### Table of shear modulus, volume per atom, longitudinal speed of sound and Debye temperature for crystals of space group Pc

The table lists shear modulus, volume per atom, longitudinal speed of sound and Debye temperature for 13 crystals of space group Pc, calculated at the SevenNet-0 level with SevenNet.

```
crystal       shear modulus (GPa)  volume per atom (Å³)  longitudinal speed of sound (km/s)  elastic Debye temperature (K)
In4Sb2AsP                    12.0                32.169                                 3.2                         159.97
HfTiSe4                      22.2                23.161                                 3.8                         217.39
Li2MgSnSe2S2                 12.6                24.604                                 3.9                         227.86
HfWO4                        40.1                11.774                                 4.5                         295.57
Li2Ga2S3O                    21.3                17.949                                 4.7                         333.45
LuTaO4                       57.1                12.326                                 4.7                         354.63
HfNbO4                       73.3                11.158                                 5.8                         443.12
Cd2SiGeN4                    68.8                12.866                                 6.3                         474.85
HfGeO4                       81.1                10.732                                 6.0                         476.81
ScTaO4                       77.1                11.196                                 5.8                         485.39
TaNbN2                      146.8                11.029                                 6.8                         537.25
Mg2SiSnN4                    72.9                12.559                                 7.6                         597.77
Al3InO6                      98.3                 9.430                                 8.0                         687.19
```

A higher shear modulus generally goes with a smaller volume per atom across these crystals. Compare Cd2SiGeN4 with HfWO4: the shear modulus is 68.8 GPa against 40.1 GPa, while the volume per atom is 12.866 Å³ against 11.774 Å³, so the volume per atom of Cd2SiGeN4 is larger despite its higher shear modulus. The shear modulus of TaNbN2, 146.8 GPa, is the highest shear modulus listed, while that of In4Sb2AsP, 12.0 GPa, is the lowest shear modulus. For the 3 crystals that contain nitrogen, the mean shear modulus comes to 96.2 GPa, while the other crystals give 49.5 GPa.